The table below lists the ionisation energy and minimum direct gap of 7 films with (100) faces, as calculated with vdW-DF-cx in SIESTA 5.4.2. Before the present calculations, all structures were relaxed with r2SCAN.

```
crystal,crystal structure,film,ionisation energy (eV),minimum direct gap (eV)
Al5AsP4(100),Imm2,7.8 Å,5.53,1.444
B3P2N(100),Imm2,9.0 Å,5.70,1.439
WO3(100),P4/ncc,5.2 Å,8.07,2.860
ZnCd2SeS2(100),I-4m2,4.1 Å,5.76,2.246
BaLi2GeS4(100),I-42m,16.7 Å,5.97,2.178
NaLuSeS(100),I4_1md,11.2 Å,5.05,2.179
BaH2(100),Pnma,6.6 Å,4.41,2.990
```

Knowing the minimum direct gap of a crystal in this table does not allow a reliable estimate of its ionisation energy. The minimum direct gap is largest for BaH2(100), at 2.990 eV, and smallest for B3P2N(100), at 1.439 eV.